In this example, VASP and r2SCAN were used to calculate the minimum direct gap, maximum zone-centre phonon frequency without LO shift, mean nearest-neighbour distance and minimum optical phonon frequency for 8 crystals that contain boron, and the results are collected in the table below.

| crystal | minimum direct gap (eV) | max. phonon at Γ, no LO shift (cm⁻¹) | mean nearest-neighbour distance (Å) | min. optical phonon at Γ (cm⁻¹) |
|---|---|---|---|---|
| GaBN2 (R3m) | 3.757 | 1071.8 | 1.6507 | 271.35 |
| B2PN (P3m1) | 1.161 | 970.0 | 1.6969 | 286.37 |
| FeB2 (Pnma) | 0.784 | 951.2 | 1.8279 | 247.96 |
| In3BN4 (P3m1) | 0.404 | 1175.0 | 1.9350 | -321.60 |
| B2SbP (P-4m2) | 0.802 | 711.1 | 2.0742 | 214.99 |
| Al2InBP4 (P3m1) | 0.385 | 694.6 | 2.2540 | 57.01 |
| InBSbAs (R3m) | 0.261 | 603.7 | 2.2798 | 57.02 |
| AlB2Sb3 (Imm2) | 0.750 | 565.3 | 2.3488 | 73.67 |

Among these crystals, GaBN2 has the largest minimum direct gap (3.757 eV). The smallest value, 0.261 eV, is found for InBSbAs. As a general pattern, the minimum direct gap tends to be larger where the minimum optical phonon frequency is higher. Some crystals may not follow it. Looking closely, InBSbAs and In3BN4 do not fit the pattern. The minimum optical phonon frequency is 57.02 cm⁻¹ for InBSbAs and -321.60 cm⁻¹ for In3BN4, while the minimum direct gap is 0.261 eV for InBSbAs and 0.404 eV for In3BN4, so the minimum direct gap of InBSbAs is smaller. On average, the minimum direct gap is 1.774 eV for the 3 crystals that contain nitrogen and 0.596 eV for the remaining ones.

Here is a simple rule for reading the table: a negative phonon frequency is really an imaginary one. If such a value appears, the structure is not stable in this form.